## Table of bulk modulus and elastic constant C11 for crystals that contain molybdenum

None of the numbers below were measured. The bulk modulus and elastic constant C11 of these 10 crystals that contain molybdenum were calculated with PET-OMat-S in UPET 0.3.1.

```
crystal,structure,bulk modulus (GPa),C11 (GPa)
ZrWMo2N4,P-3m1,305.4,498
CoMo2,I4/mcm,242.9,352
NbAl3Mo4,P4/mmm,162.7,311
V2NiMoSi2,R3m,159.9,212
TaW5Mo2,I4/mmm,270.7,458
Zr2MoN3,P-3m1,250.5,337
Hg6Mo,Fm-3m,75.3,102
Ti2CrAl12Mo,P4/mmm,109.3,178
Zr2NbMo3N6,P3m1,259.3,338
Co6WMo,P4/mmm,247.2,360
```

No crystal in the table exceeds the bulk modulus of ZrWMo2N4, at 305.4 GPa, and none falls below that of Hg6Mo, at 75.3 GPa. The elastic constant C11 generally follows the bulk modulus. Crystals with a higher bulk modulus mostly show a higher elastic constant C11, even if not all of them do. Not every crystal fits. Zr2MoN3 has a bulk modulus of 250.5 GPa and CoMo2 one of 242.9 GPa, so the bulk modulus of Zr2MoN3 is higher. Yet the elastic constant C11 of Zr2MoN3 is lower: 337 GPa against 352 GPa. Split the table in two. The 3 crystals that contain tungsten average 274.4 GPa in bulk modulus, the others 180.0 GPa. One caution applies here. Whether every one of these crystals can be made is not something such calculations reveal, and some are known only on paper.